Computed work function, surface energy and density of states near the Fermi level for films that contain titanium

This section records the work function, surface energy and density of states near the Fermi level calculated for 9 films that contain titanium. All values came from PBEsol calculations carried out in Quantum ESPRESSO.

| crystal | crystal structure | film | work function (eV) | surface energy (J/m²) | DOS within 0.2 eV of the Fermi level (states/eV per atom) |
|---|---|---|---|---|---|
| HfTiN2(10-10) | P-3m1 | 6.2 Å | 4.021 | 2.919 | 0.485 |
| Zr2Ti2NbN5(100) | C2/m | 4.5 Å | 3.714 | 2.870 | 0.652 |
| HfTiSi4(110) | F222 | 6.3 Å | 4.076 | 2.361 | 0.559 |
| Ti2Ga(10-10) | P6_3/mmc | 3.9 Å | 4.017 | 2.318 | 2.070 |
| HfTiSi2(100) | Pmn2_1 | 3.7 Å | 4.210 | 2.182 | 0.723 |
| ZrTiSi2(100) | P2_1/m | 10.3 Å | 3.642 | 2.025 | 0.579 |
| TiPtSi2(010) | P2_1/m | 5.6 Å | 4.311 | 1.941 | 0.728 |
| TiC(001) | rock salt | 8.6 Å | 4.508 | 1.925 | 0.180 |
| TiGe2(010) | Fddd | 10.7 Å | 4.625 | 1.571 | 0.535 |

Crystals with a larger work function tended to have a lower surface energy. This tendency did not hold for HfTiN2(10-10) and ZrTiSi2(100). Although HfTiN2(10-10) had the larger work function (4.021 eV against 3.642 eV), its surface energy of 2.919 J/m² was higher than the 2.025 J/m² of ZrTiSi2(100). For the 3 crystals in the table that contain hafnium, the surface energy averaged 2.487 J/m². The remaining crystals averaged 2.108 J/m².